For 10 crystals of space group P3m1 that contain lead, I computed the formation energy and mean nearest-neighbour distance with MACE 0.3.16 at the MACE-MPA-0 level, and the results are collected in the following table.

```
crystal	formation energy (eV/atom)	mean nearest-neighbour distance (Å)
ZnPb3Se2S2	-0.44	2.682
CaAl2SiPb	-0.15	2.674
LiLaHf3PbO9	-3.16	2.093
Ge3Sn7Pb2	0.10	2.733
MgSnPbS3	-0.73	2.809
Si2GePbO8	-1.93	1.698
Si2PbC3	0.45	1.962
SiSnPb4	0.31	2.841
Mg5PbTe5Se	-0.83	2.789
MnPbAsP	0.11	2.452
```

Si2PbC3 has the highest formation energy in the table, at 0.45 eV/atom, while LiLaHf3PbO9 has the lowest, at -3.16 eV/atom. No clear trend links the formation energies in the table to the mean nearest-neighbour distances.

Calculations of this kind do not show whether all of these crystals can be made, and some of them exist only on paper.